For 18 crystals that contain titanium, the maximum zone-centre phonon frequency without LO shift and mean nearest-neighbour distance listed here come from calculations with PBEsol, carried out in the unnamed plane-wave code.

```
crystal             max. phonon at Γ, no LO shift (cm⁻¹)  mean nearest-neighbour distance (Å)
MgTiPt2 (P4/mmm)                                   315.1                                2.727
Ti3Mo5 (Im-3m)                                     275.4                                2.705
TiMo3 (Immm)                                       304.4                                2.678
Ti2TaRu3 (P4/mmm)                                  312.6                                2.654
TiAlCuAg (P4mm)                                    309.1                                2.633
TiSe (NiAs type)                                   265.9                                2.571
Ti3MoSi4 (Pmmm)                                    407.2                                2.561
Ti2Pd3MoGe3 (Amm2)                                 271.9                                2.528
TiCo6W (P-6m2)                                     318.6                                2.439
TiNbAsC (P4/mmm)                                   420.1                                2.377
KTi2PC (P4mm)                                      592.9                                2.309
TiMoC (R3m)                                        692.8                                2.089
ThTiB4 (Cmmm)                                      850.6                                2.059
Ti3P2N2 (P2_1/m)                                   762.6                                2.030
ZrTiO4 (I-4m2)                                     654.9                                1.978
TiGeO4 (Pmc2_1)                                    910.5                                1.815
TiWO5 (Pmn2_1)                                     977.6                                1.803
Na4TiP2O9 (Cmme)                                  1157.0                                1.777
```

Broadly speaking, a larger mean nearest-neighbour distance goes hand in hand with a lower maximum zone-centre phonon frequency without LO shift in this table. Not every crystal follows suit. Although MgTiPt2 exceeds TiSe in mean nearest-neighbour distance, with 2.727 Å against 2.571 Å, its maximum zone-centre phonon frequency without LO shift of 315.1 cm⁻¹ is higher than that of TiSe, which is 265.9 cm⁻¹. Of all the crystals listed, MgTiPt2 has the largest mean nearest-neighbour distance, namely 2.727 Å, and Na4TiP2O9 the smallest, namely 1.777 Å.